Tabulated Fermi velocity, degree of spin polarisation near the Fermi level and net spin moment per atom for crystals of three elements

Each of the 10 crystals of three elements in the table has been treated with BLYP in SIESTA 5.4.2, and the Fermi velocity, degree of spin polarisation near the Fermi level and net spin moment per atom given there are the results of these calculations. The structures used here are those obtained from a preceding relaxation with PBEsol.

| crystal | structure | mean Fermi velocity (×10⁵ m/s) | degree of spin polarisation (%) | net moment per atom (μB) |
|---|---|---|---|---|
| Fe2CoNi | P4/mmm | 2.45 | 76.72 | 1.941 |
| TiFeSb | half-Heusler | 2.11 | 71.22 | 0.315 |
| FeCoNi | I4mm | 2.69 | 67.45 | 1.592 |
| FeCoPt2 | Pmmm | 3.10 | 62.39 | 1.373 |
| Fe2CoPt | Pmmm | 3.06 | 61.05 | 1.825 |
| FeNiPd | Imm2 | 3.92 | 60.12 | 1.243 |
| AlFe2Co | P4/mmm | 2.49 | 59.64 | 1.389 |
| CoNiPt2 | Pmmm | 3.22 | 51.98 | 0.787 |
| Fe2NiPt | Pmmm | 4.31 | 46.30 | 1.611 |
| MnNi2Sn | Heusler | 4.39 | 29.60 | 0.979 |

Within this set, MnNi2Sn shows the highest Fermi velocity and TiFeSb the lowest. A higher Fermi velocity generally goes along with a lower degree of spin polarisation near the Fermi level in this table. The tendency is not without exceptions. Thus FeCoPt2 has a higher Fermi velocity than AlFe2Co (3.10 ×10⁵ m/s against 2.49 ×10⁵ m/s), yet its degree of spin polarisation near the Fermi level is higher: 62.39 % compared with 59.64 %. Of the crystals listed, 6 contain cobalt. Their mean Fermi velocity is 2.83 ×10⁵ m/s, against 3.68 ×10⁵ m/s for the remainder.